### Crystals of space group I4/mmm: mean nearest-neighbour distance and density

Given below: mean nearest-neighbour distance and density of 11 crystals of space group I4/mmm. All values were calculated with LDA, using Quantum ESPRESSO.

```
crystal        mean nearest-neighbour distance (Å)  density (g/cm³)
Ba4Hf2TiPbO12                                 2.18              8.2
YNi2Si2                                       2.41              6.2
Sc2AlN3                                       2.08              4.4
Cu                                            2.42              9.7
Ta2O5                                         1.90              5.7
Sc2InN3                                       2.20              6.0
WSi2                                          2.58             10.1
MoSi2                                         2.57              6.5
Ti2MoCN2                                      2.10              6.8
Pt2Si                                         2.45             15.5
Y2Ti2S2O5                                     2.13              4.4
```

Mean nearest-neighbour distance: maximum 2.58 Å (WSi2), minimum 1.90 Å (Ta2O5). In most cases, the crystal with the higher density also has the larger mean nearest-neighbour distance. An exception: the density of Ti2MoCN2 is higher than that of Sc2InN3 (6.8 g/cm³ against 6.0 g/cm³), but its mean nearest-neighbour distance is smaller (2.10 Å against 2.20 Å). Volumes calculated with LDA tend to be slightly smaller than measured ones. The densities are correspondingly slightly too high.